## Table of bulk modulus, Young's modulus and c-axis Drude plasma energy for crystals that contain zirconium

For 10 crystals that contain zirconium I calculated the bulk modulus, Young's modulus and c-axis Drude plasma energy with r2SCAN, using the unnamed code, and collected the results below.

| crystal | bulk modulus (GPa) | Young's modulus (GPa) | c-axis Drude plasma energy (eV) |
|---|---|---|---|
| ZrTe (NiAs type) | 98.99 | 147.35 | 2.8 |
| ZrTaSi2 (R-3m) | 138.93 | 165.72 | 4.4 |
| ZrPtRuSi2 (I-4m2) | 206.72 | 263.67 | 6.0 |
| Zr2HfC2N (P3m1) | 244.46 | 447.11 | 4.0 |
| ZrHfCN (P3m1) | 244.72 | 377.00 | 5.7 |
| Zr2HfCN2 (P-3m1) | 248.18 | 420.19 | 5.7 |
| ZrHfCN (P4/mmm) | 257.11 | 468.47 | 6.6 |
| ZrV2C3 (I4/mmm) | 258.21 | 439.55 | 5.1 |
| Zr2HfN3 (P-3m1) | 267.48 | 403.35 | 8.0 |
| ZrTaC2 (P4/mmm) | 282.72 | 496.89 | 6.8 |

Crystals with a higher c-axis Drude plasma energy mostly have a higher bulk modulus as well, though not in every case. Compare ZrPtRuSi2 and ZrV2C3: ZrPtRuSi2 has a c-axis Drude plasma energy of 6.0 eV and ZrV2C3 one of 5.1 eV, so ZrPtRuSi2 has the higher c-axis Drude plasma energy. Its bulk modulus is lower, though: 206.72 GPa for ZrPtRuSi2, 258.21 GPa for ZrV2C3. The highest c-axis Drude plasma energy belongs to Zr2HfN3 (8.0 eV), the lowest to ZrTe (2.8 eV).